**Table of minimum direct gap, elastic constant C12 and elastic constant C11 for crystals that contain fluorine**

For 11 crystals that contain fluorine the minimum direct gap, elastic constant C12 and elastic constant C11 were computed with r2SCAN, using the unnamed plane-wave code, and the results are listed below.

| crystal | minimum direct gap (eV) | C12 (GPa) | C11 (GPa) |
|---|---|---|---|
| RbF (rock salt) | 6.5 | 13.01 | 64.63 |
| ThRb2F6 (P-62m) | 7.2 | 36.57 | 70.71 |
| ThNa2F6 (P-62m) | 7.4 | 46.99 | 78.97 |
| CsSnF3 (cubic perovskite) | 1.8 | 27.88 | 88.43 |
| LaH2F (P6/mmm) | 2.8 | 27.78 | 107.68 |
| PbF2 (fluorite) | 5.1 | 59.15 | 113.29 |
| BaScBO3F2 (P-62c) | 5.9 | 74.87 | 126.05 |
| La2AsClF2 (P4mm) | 0.6 | 43.20 | 132.48 |
| BaInBO3F2 (P-62c) | 4.9 | 82.37 | 138.38 |
| HgF2 (fluorite) | 1.5 | 79.10 | 158.75 |
| HfSF2 (P4/mmm) | 2.0 | 11.59 | 255.59 |

If you compare elastic constants C11 and minimum direct gaps, the crystals with the higher elastic constants C11 mostly have the smaller minimum direct gaps. An example that does not fit is BaScBO3F2 against CsSnF3: 126.05 GPa against 88.43 GPa in elastic constant C11, but 5.9 eV against 1.8 eV in minimum direct gap, so the minimum direct gap of BaScBO3F2 is larger.